**Formation energy, maximum atomic spin moment and density of states near the Fermi level of crystals that contain niobium**

Using Quantum ESPRESSO 7.5 with PBEsol, the formation energy, maximum atomic spin moment and density of states near the Fermi level were calculated for 8 crystals that contain niobium. The table below shows what came out. The column with the mean atomic mass is different from the others, because it depends only on the formula and not on any calculation.

```
crystal     structure  formation energy (eV/atom)  mean atomic mass (u)  max. spin moment of an atom (μB)  DOS within 0.2 eV of the Fermi level (states/eV per atom)
NbCr2AlTe6         R3                     -0.2333                  98.9                              2.62                                                       0.46
NbCr2AlSe6         R3                     -0.6085                  69.8                              2.54                                                       0.33
NbCr2AlS6          R3                     -0.8785                  41.6                              2.37                                                       0.33
Sr2NbRuO6        I4/m                     -2.5370                  46.5                              0.58                                                       0.33
Ti2NbO6          C222                     -2.7851                  31.6                              0.21                                                       0.48
TiNbO4          I-4m2                     -2.8520                  34.1                              0.30                                                       0.58
TiNbO4         P4/mmm                     -2.7157                  34.1                              0.38                                                       0.62
NbMnAs2         P-3m1                     -0.4482                  74.4                              2.24                                                       0.62
```

The maximum atomic spin moment spans a range from 0.21 μB for Ti2NbO6 up to 2.62 μB for NbCr2AlTe6. These are the smallest and largest values in the table. The maximum atomic spin moment and the formation energy tend to go together here. In most cases, a crystal whose maximum atomic spin moment is larger also has a formation energy that is higher, although there can be exceptions. One exception is given by NbCr2AlSe6 and NbMnAs2, with values of maximum atomic spin moment of 2.54 μB and 2.24 μB and values of formation energy of -0.6085 eV/atom and -0.4482 eV/atom. Here the crystal with the larger maximum atomic spin moment, NbCr2AlSe6, has the lower formation energy. If we pick out the 4 crystals that contain oxygen, their mean maximum atomic spin moment comes to 0.37 μB. The others have a mean maximum atomic spin moment of 2.44 μB.

We should add that whether every one of these crystals can be made is not something these calculations reveal. Some of them are only on paper.